# Volume per atom, transverse speed of sound and Young's modulus of crystals that contain silicon

The table lists 9 crystals that contain silicon with their volume per atom, transverse speed of sound and Young's modulus. We calculate all values with SevenNet-l3i5 in SevenNet 0.13.0.

| crystal | volume per atom (Å³) | transverse speed of sound (km/s) | Young's modulus (GPa) |
|---|---|---|---|
| ZrSiO4 (Cmmm) | 10.7 | 5.02 | 310.14 |
| Sr2SiGeO6 (P4/mmm) | 10.8 | 4.49 | 285.94 |
| ZrNbSiC (R3m) | 15.1 | 3.65 | 211.45 |
| ZrTiSi2N4O2 (P1) | 14.9 | 3.54 | 104.65 |
| Si3SnC2 (P321) | 14.9 | 3.50 | 134.88 |
| Mg2SiSnO6 (Cc) | 11.6 | 3.33 | 113.48 |
| W4Si7Ge (Imm2) | 13.9 | 3.12 | 254.43 |
| ZrSi (rock salt) | 19.9 | 2.82 | 108.28 |
| PdPtSi (Pm) | 14.7 | 1.47 | 76.95 |

PdPtSi shows the lowest transverse speed of sound, 1.47 km/s. ZrSiO4 shows the highest, 5.02 km/s. As a rule, a higher Young's modulus comes with a higher transverse speed of sound. The rule is a tendency, not a law. An exception is W4Si7Ge against ZrTiSi2N4O2. Its Young's modulus is higher (254.43 GPa against 104.65 GPa), yet its transverse speed of sound is lower (3.12 km/s against 3.54 km/s). The 4 crystals that contain oxygen have a mean transverse speed of sound of 4.09 km/s. The others have a mean of 2.91 km/s. Not every crystal here is known to be makeable. These calculations do not settle that, and some crystals exist only on paper.